A table of crystals of four elements with their mean nearest-neighbour distance and density

Below are 10 crystals of four elements. Their mean nearest-neighbour distance and density come from PET-OMat-S+D3(BJ) calculations carried out in UPET 0.3.1. The mean atomic mass is not a result of the calculations. It follows from the formula.

| crystal | mean nearest-neighbour distance (Å) | density (g/cm³) | mean atomic mass (u) |
|---|---|---|---|
| Al2Ga5InSb8 (Cm) | 2.6669 | 5.2 | 93 |
| Ga3InSbAs3 (Cm) | 2.5036 | 5.4 | 84 |
| Mg5PbTe2Se4 (Cm) | 2.6225 | 4.3 | 75 |
| NaLiNb2Br12 (Pc) | 2.5573 | 4.2 | 73 |
| Zn2CdSe2S (Imm2) | 2.4371 | 5.1 | 72 |
| YScInN3 (Imm2) | 2.2923 | 6.3 | 48 |
| AlInSn2O6 (R3) | 2.0143 | 6.3 | 48 |
| MgZn3Cd2O6 (Cm) | 2.0211 | 5.6 | 45 |
| LiZnPS4 (I-4) | 2.1401 | 2.7 | 33 |
| Si4GeSnN8 (Pm) | 1.7605 | 4.2 | 30 |

Of all entries, Al2Ga5InSb8 has the largest mean nearest-neighbour distance (2.6669 Å) and Si4GeSnN8 has the smallest (1.7605 Å). Crystals with a higher mean atomic mass mostly have a larger mean nearest-neighbour distance as well. AlInSn2O6 and LiZnPS4 go against this tendency: AlInSn2O6 has the higher mean atomic mass (48 u against 33 u), yet its mean nearest-neighbour distance, 2.0143 Å, is smaller than that of LiZnPS4, 2.1401 Å.